### Band gap, electron affinity, ionisation energy and surface energy of films that contain carbon

Here we list 7 films that contain carbon together with their band gap, electron affinity, ionisation energy and surface energy. The values are results of PBE calculations that we run in ABINIT 10.8.3.

```
crystal         crystal structure    film  band gap (eV)  electron affinity (eV)  ionisation energy (eV)  surface energy (J/m²)
KCaCO3F(11-20)              P-6m2  10.3 Å            4.0                    1.73                   5.702                  0.412
Al2CO(11-20)                P-6m2  10.4 Å            2.3                    2.91                   5.242                  1.186
SiSnC2(11-20)                 R3m   5.0 Å            0.2                    4.60                   4.787                  1.665
Al4C3(10-11)                 R-3m   5.8 Å            1.7                    2.59                   4.273                  1.467
ZrSiC2(10-10)              P6_3mc   8.8 Å            0.5                    3.74                   4.205                  1.346
HfC(0001)                P6_3/mmc   7.0 Å            0.8                    3.24                   4.017                  1.616
CaSc2CO2(100)              I4/mmm   3.9 Å            0.5                    1.85                   2.386                  0.815
```

In most cases, a larger band gap goes together with a smaller electron affinity. One departure is seen for Al2CO(11-20), whose band gap of 2.3 eV is larger than the 0.5 eV of CaSc2CO2(100), while its electron affinity of 2.91 eV is larger than the 1.85 eV of CaSc2CO2(100). For band gap, the values run between 0.2 eV for SiSnC2(11-20) and 4.0 eV for KCaCO3F(11-20).